## Results for crystals of three elements: formation energy and mean nearest-neighbour distance

We calculated the formation energy and mean nearest-neighbour distance of 9 crystals of three elements with SevenNet-l3i5, using SevenNet, and the results are given below. The mean atomic mass followed directly from the chemical formula.

| crystal | formation energy (eV/atom) | mean atomic mass (u) | mean nearest-neighbour distance (Å) |
|---|---|---|---|
| MgZn2O3 (P6_3mc) | −1.8399 | 33.84 | 2.00 |
| Zr4TiO10 (Immm) | −3.1587 | 38.18 | 2.17 |
| Sr2In2O5 (Ima2) | −2.1104 | 53.88 | 2.19 |
| GaAlP2 (Pmn2_1) | −0.5359 | 39.66 | 2.37 |
| CoNiSi4 (P4/mmm) | −0.4408 | 38.33 | 2.32 |
| LiSmO2 (P6_3/mmc) | −2.7426 | 47.32 | 1.95 |
| ZrAlIr4 (F-43m) | −0.4543 | 147.85 | 2.75 |
| Hf3SiO8 (P2/m) | −3.2084 | 57.63 | 1.96 |
| MgSnO3 (R-3) | −2.0782 | 38.20 | 2.07 |

Of all entries, the mean nearest-neighbour distance was largest for ZrAlIr4 (2.75 Å) and smallest for LiSmO2 (1.95 Å). Crystals with a larger mean nearest-neighbour distance mostly had a higher formation energy as well. This did not hold for Zr4TiO10 and MgZn2O3. Zr4TiO10 had a larger mean nearest-neighbour distance (2.17 Å, against 2.00 Å for MgZn2O3), and yet its formation energy was lower: −3.1587 eV/atom against −1.8399 eV/atom.